# Crystals of space group I-4m2: mean nearest-neighbour distance and c-axis lattice thermal conductivity at 300 K

Below, 10 crystals of space group I-4m2 with their mean nearest-neighbour distance and c-axis lattice thermal conductivity at 300 K, each value calculated at the PET-OMat-S level in UPET 0.3.1.

| crystal | mean nearest-neighbour distance (Å) | c-axis lattice thermal conductivity at 300 K (W/(m K)) |
|---|---|---|
| Ga2InN3 | 2.01 | 54 |
| Al2BP3 | 2.21 | 37 |
| GaB2SbAs2 | 2.24 | 33 |
| Al2BAs3 | 2.32 | 30 |
| In3AsP2 | 2.60 | 27 |
| Sc2InN3 | 2.13 | 22 |
| AlGa2In2P5 | 2.43 | 20 |
| MgZn2Se2S | 2.45 | 9 |
| MgCd2S3 | 2.52 | 8 |
| GaIn2Bi3 | 2.90 | 4 |

The highest c-axis lattice thermal conductivity at 300 K in the table belongs to Ga2InN3 (54 W/(m K)), the lowest to GaIn2Bi3 (4 W/(m K)). C-axis lattice thermal conductivity at 300 K and mean nearest-neighbour distance run against each other here: a higher c-axis lattice thermal conductivity at 300 K mostly comes with a smaller mean nearest-neighbour distance. Compare GaB2SbAs2 with Sc2InN3: c-axis lattice thermal conductivity at 300 K 33 W/(m K) against 22 W/(m K), so GaB2SbAs2 has the higher c-axis lattice thermal conductivity at 300 K. Its mean nearest-neighbour distance, 2.24 Å, is still larger than the 2.13 Å of Sc2InN3.